Computed mean nearest-neighbour distance and density of crystals that contain niobium

Below you will find mean nearest-neighbour distance and density of 13 crystals that contain niobium. The numbers come from r2SCAN+rVV10 calculations run in VASP. Unlike the other columns, mean atomic mass follows from the chemical formula alone.

| crystal | mean nearest-neighbour distance (Å) | mean atomic mass (u) | density (g/cm³) |
|---|---|---|---|
| NbTeSe (P6_3mc) | 2.6680 | 99.8 | 6.63 |
| NbPtSe2S2 (P3m1) | 2.4861 | 85.0 | 6.76 |
| TiNbTeSe3 (P3m1) | 2.6224 | 84.2 | 5.99 |
| NbIn3P2Cl2 (Fmm2) | 2.5424 | 71.3 | 4.84 |
| TiNb (P-3m1) | 2.8613 | 70.4 | 6.58 |
| TiTa2NbN4 (P2/m) | 2.1659 | 69.8 | 11.17 |
| NbW2MoS8 (P-6m2) | 2.4230 | 67.8 | 6.11 |
| Zr2HfNbO8 (R-3m) | 2.1692 | 48.5 | 7.55 |
| TiNb3N4 (R-3m) | 2.1706 | 47.8 | 7.65 |
| Sr2NbFeO6 (P4/mmm) | 2.1047 | 42.0 | 5.55 |
| LaNbSiGeO8 (I-4m2) | 1.7864 | 38.4 | 5.19 |
| ZrNbGe2O8 (I-4m2) | 1.8222 | 38.1 | 5.39 |
| NaNbO3 (R3m) | 2.0128 | 32.8 | 4.41 |

For mean nearest-neighbour distance, the range runs from 1.7864 Å for LaNbSiGeO8 up to 2.8613 Å for TiNb. Sorting by mean atomic mass mostly sorts by mean nearest-neighbour distance as well: crystals with a higher mean atomic mass generally show a larger mean nearest-neighbour distance. Compare NbPtSe2S2 with TiNb: NbPtSe2S2 has the higher mean atomic mass, 85.0 u against 70.4 u, and still its mean nearest-neighbour distance is smaller, 2.4861 Å against 2.8613 Å. Close mean atomic mass values do not guarantee close mean nearest-neighbour distance values. TiNb and TiTa2NbN4 sit at 70.4 u and 69.8 u for mean atomic mass, but at 2.8613 Å and 2.1659 Å for mean nearest-neighbour distance.

Whether all of these crystals can be made is not something these calculations reveal, and some of them have only been described on paper.